Ionisation energy, band gap and electron affinity of sheets that contain zirconium, calculated values

Listed in this table are 9 sheets that contain zirconium, together with their ionisation energy, band gap and electron affinity. All values were calculated with LDA using SIESTA. Before these calculations, the structures were relaxed with a different method, r2SCAN+D3(BJ).

\begin{tabular}{lrrrr}
\hline
crystal & form & ionisation energy (eV) & band gap (eV) & electron affinity (eV) \\
\hline
ZrHf2TiSe8 & 2 layers & 5.8 & 0.16 & 5.59 \\
Zr2HfTiSe8 & single layer & 5.8 & 0.17 & 5.62 \\
ZrHf4Se10 & 2 layers & 5.9 & 0.49 & 5.39 \\
ZrHfTiS6 & 2 layers & 6.3 & 0.59 & 5.69 \\
Zr2Hf3SeS9 & single layer & 6.3 & 0.94 & 5.37 \\
ZrS2 & 2 layers & 6.5 & 0.99 & 5.49 \\
ZrHfS4 & 3 layers & 6.6 & 0.98 & 5.58 \\
Zr2HfSnS8 & single layer & 6.6 & 0.78 & 5.80 \\
Zr2PtSnS8 & 2 layers & 6.6 & 0.97 & 5.65 \\
\hline
\end{tabular}

The largest band gap in the table belongs to ZrS2 (0.99 eV). The smallest is that of ZrHf2TiSe8 (0.16 eV). In general, a higher ionisation energy is accompanied by a larger band gap, though the relation is not strict.

An exception is found in Zr2HfSnS8 and ZrS2. The ionisation energy of Zr2HfSnS8 is higher (6.6 eV against 6.5 eV), but its band gap, at 0.78 eV, is smaller than that of ZrS2, at 0.99 eV. A mean band gap of 0.88 eV is found for the 6 crystals that contain sulfur, and one of 0.27 eV for all other crystals in the table.